Computed maximum gap near the Fermi level and maximum atomic spin moment for a set of point defects in crystals that contain titanium

This section reports the maximum gap near the Fermi level and maximum atomic spin moment of 10 point defects in crystals that contain titanium. The values were calculated with GPAW, using PBE.

| crystal | crystal structure | defect | max. gap near the Fermi level (eV) | max. spin moment of an atom (μB) |
|---|---|---|---|---|
| SrTiO3 | cubic perovskite | Sr-on-Ti antisite, cell of 35 atoms | 2.45 | 0.1 |
| Hf2TiVO8 | Pm | V-on-Hf antisite (site 2 of 2), cell of 24 atoms | 2.24 | 0.9 |
| HfTiO4 | P2_1/m | Ti vacancy, cell of 23 atoms | 2.02 | 0.6 |
| KLaTi2O6 | Amm2 | Ti vacancy (site 1 of 2), cell of 29 atoms | 1.82 | 0.5 |
| Ti3VO8 | Pm | N-doped, cell of 24 atoms | 1.87 | 0.8 |
| NaTiSi2O6 | C2/c | O vacancy (site 2 of 3), cell of 39 atoms | 1.52 | 0.8 |
| TiO2 | C2 | 12.5% Al | 3.14 | 0.3 |
| TiPtSi | half-Heusler | 12.5% Mn | 0.25 | 3.4 |
| BaTiFe2O6 | R3 | Nb-doped, cell of 40 atoms | 0.84 | 3.7 |
| TiCl3 | – | Pb-doped, sheet, cell of 32 atoms | 1.68 | 0.7 |

Of the crystals listed, TiO2 with 12.5% Al has the largest maximum gap near the Fermi level, 3.14 eV, and TiPtSi with 12.5% Mn has the smallest maximum gap near the Fermi level, 0.25 eV. An inverse relation between maximum gap near the Fermi level and maximum atomic spin moment is observed: a larger maximum gap near the Fermi level mostly goes with a smaller maximum atomic spin moment. This does not hold for the V-on-Hf antisite in Hf2TiVO8 compared with the Ti vacancy in KLaTi2O6. With a larger maximum gap near the Fermi level, 2.24 eV versus 1.82 eV, the V-on-Hf antisite in Hf2TiVO8 nonetheless has a larger maximum atomic spin moment, 0.9 μB versus 0.5 μB.